### Calculated formation energy, mean nearest-neighbour distance and density of crystals that contain copper

Listed below are 14 crystals that contain copper with their formation energy, mean nearest-neighbour distance and density, calculated in UPET at the PET-OMAD-S level. The column of mean atomic mass is derived from the formula alone.

| crystal | formation energy (eV/atom) | mean atomic mass (u) | mean nearest-neighbour distance (Å) | density (g/cm³) |
|---|---|---|---|---|
| CuSn4As3 (P-6m2) | 0.1394 | 95.4 | 2.701 | 6.958 |
| CuAgSn (I4mm) | 0.0727 | 96.7 | 2.720 | 9.276 |
| CuAu5 (R32) | 0.0042 | 174.7 | 2.819 | 17.951 |
| Cu3Au (Fm-3m) | −0.0023 | 96.9 | 2.557 | 12.502 |
| Cu3Te2 (P4mm) | −0.0067 | 89.2 | 2.614 | 7.859 |
| In4CuAg (I422) | −0.0186 | 105.1 | 2.817 | 8.515 |
| Cu2S (Pn-3m) | −0.0209 | 53.1 | 2.110 | 4.569 |
| Cu2HgPbTe4 (I-42m) | −0.0525 | 130.7 | 2.633 | 7.131 |
| Al4Cu (I4/mmm) | −0.0673 | 34.3 | 2.676 | 3.822 |
| AlCu3 (P2_1/m) | −0.1096 | 54.4 | 2.504 | 7.423 |
| CuPt3 (Cmmm) | −0.1173 | 162.2 | 2.715 | 18.978 |
| CaCu2Si2 (I4/mmm) | −0.4584 | 44.7 | 2.509 | 4.722 |
| Zn2Cu4SiGeS8 (C2) | −0.5466 | 46.4 | 2.230 | 4.312 |
| SrCu2Se2 (I4/mmm) | −0.8363 | 74.5 | 2.626 | 6.383 |

The density ranges from 3.822 g/cm³ for Al4Cu to 18.978 g/cm³ for CuPt3. In most cases, a higher mean atomic mass goes with a higher density. Compared with CuAgSn, Cu2HgPbTe4 has a higher mean atomic mass (130.7 u against 96.7 u) but a density that is lower (7.131 g/cm³ against 9.276 g/cm³). This pair runs against the tendency. Although the atoms of Cu2HgPbTe4 are heavier than those of CuAgSn, Cu2HgPbTe4 is the less dense crystal. The reason is the volume per atom, 30.42 Å³ for Cu2HgPbTe4 and 17.31 Å³ for CuAgSn. Density is mean atomic mass divided by this volume. Likewise, CuSn4As3 has a higher mean atomic mass than AlCu3 (95.4 u against 54.4 u) and still shows a lower density (6.958 g/cm³ against 7.423 g/cm³). CuSn4As3 is less dense than AlCu3 because its atoms occupy more room (22.77 Å³ per atom against 12.17 Å³). Their greater mass does not offset this.